## Data set of films that contain tungsten with density of states near the Fermi level and surface energy

Each row holds one of 9 films that contain tungsten, together with its density of states near the Fermi level and surface energy. The values come from r2SCAN+SOC calculations run in the unnamed plane-wave code.

| crystal | crystal structure | film | DOS within 0.2 eV of the Fermi level (states/eV per atom) | surface energy (J/m²) |
|---|---|---|---|---|
| Ta4W(100) | I4/m | 3.6 Å | 1.32 | 3.1 |
| Nb2W(001) | I4/mmm | 19.4 Å | 0.97 | 2.6 |
| Ta8W(100) | I4/mmm | 19.6 Å | 0.95 | 2.7 |
| W3Mo(010) | Cmmm | 4.5 Å | 0.86 | 3.3 |
| NbW(010) | Cmmm | 9.0 Å | 0.81 | 2.8 |
| Ta3WMo2(101) | P4/mmm | 9.1 Å | 0.80 | 3.4 |
| Zr2WSi2(100) | P4/mbm | 10.0 Å | 0.71 | 2.7 |
| WGe2(101) | I4/mmm | 9.2 Å | 0.38 | 1.5 |
| WB3(10-10) | R-3m | 4.5 Å | 0.34 | 3.6 |

Of all entries, WB3(10-10) has the highest surface energy (3.6 J/m²) and WGe2(101) the lowest (1.5 J/m²). Knowing the surface energy of a crystal here says little about its density of states near the Fermi level.